Using rev-vdW-DF2 within VASP 6.6.1, we calculated the volume per atom and minimum direct gap of 9 crystals that contain gallium. The results are collected in the table. The mean atomic mass is fixed by the chemical formula and therefore does not depend on the calculations.

| crystal | volume per atom (Å³) | minimum direct gap (eV) | mean atomic mass (u) |
|---|---|---|---|
| GaN5O14 (I-4) | 12.50 | 1.490 | 18.19 |
| GaB7P8 (Pmm2) | 16.94 | 0.593 | 24.57 |
| GaB2PN2 (Cm) | 12.91 | 1.285 | 25.06 |
| GaN (Fmm2) | 13.76 | 1.662 | 41.87 |
| GaP (P-6m2) | 23.30 | 0.788 | 50.35 |
| Ga4TeSe2S (P3m1) | 25.63 | 0.256 | 74.56 |
| Ga4TeSe3 (P-3m1) | 26.41 | 0.424 | 80.43 |
| Ga8Te3Se5 (P3m1) | 27.15 | 0.267 | 83.46 |
| GaInSe2 (P-6m2) | 27.45 | 0.352 | 85.62 |

The data indicate an inverse tendency: where the volume per atom is larger, the minimum direct gap is mostly smaller. This tendency is not without exceptions. Although GaInSe2 has the larger volume per atom (27.45 Å³ against 25.63 Å³ for Ga4TeSe2S), its minimum direct gap of 0.352 eV is larger than that of Ga4TeSe2S, 0.256 eV. The 3 crystals that contain nitrogen have a mean minimum direct gap of 1.479 eV, compared with 0.447 eV for the remaining entries. The largest minimum direct gap in the table, 1.662 eV, belongs to GaN, and the smallest, 0.256 eV, to Ga4TeSe2S.